Using UPET 0.3.1 with PET-MAD-S 1.6, we calculated the volume per atom and density of 13 crystals of space group Immm. Here are the numbers. The mean atomic mass needs no calculation of this kind, since the formula fixes it.

| crystal | mean atomic mass (u) | volume per atom (Å³) | density (g/cm³) |
|---|---|---|---|
| HfTiGe2O8 | 41.6 | 10.41 | 6.64 |
| Hf2TiN3 | 74.5 | 11.00 | 11.24 |
| HfTa2C3 | 96.1 | 11.48 | 13.89 |
| Sc3RuC4 | 35.5 | 11.51 | 5.12 |
| Ni2Mo | 71.1 | 12.05 | 9.80 |
| Na2NiO2 | 27.3 | 12.18 | 3.73 |
| Co2NiSi6 | 38.3 | 12.57 | 5.07 |
| Pd2Mo | 102.9 | 14.82 | 11.54 |
| Al4Cu | 34.3 | 14.85 | 3.84 |
| Pt2Mo | 162.0 | 15.14 | 17.77 |
| ZrTaGe2 | 104.4 | 17.87 | 9.70 |
| Al2Sn | 57.6 | 19.74 | 4.84 |
| InP | 72.9 | 20.71 | 5.84 |

- Broadly speaking, the crystals whose mean atomic mass is higher are also the ones whose density is higher.
- For ZrTaGe2 against Hf2TiN3 it works the other way: the higher mean atomic mass belongs to ZrTaGe2 (104.4 u against 74.5 u), but the density of ZrTaGe2 is lower (9.70 g/cm³ against 11.24 g/cm³).
- Why is ZrTaGe2 less dense than Hf2TiN3 when its atoms are heavier? Each atom in ZrTaGe2 has 17.87 Å³ to itself, against 11.00 Å³ in Hf2TiN3, and that larger volume wins out.
- The mean density is 13.04 g/cm³ for the group of 3 crystals that contain molybdenum, against 6.99 g/cm³ outside that group.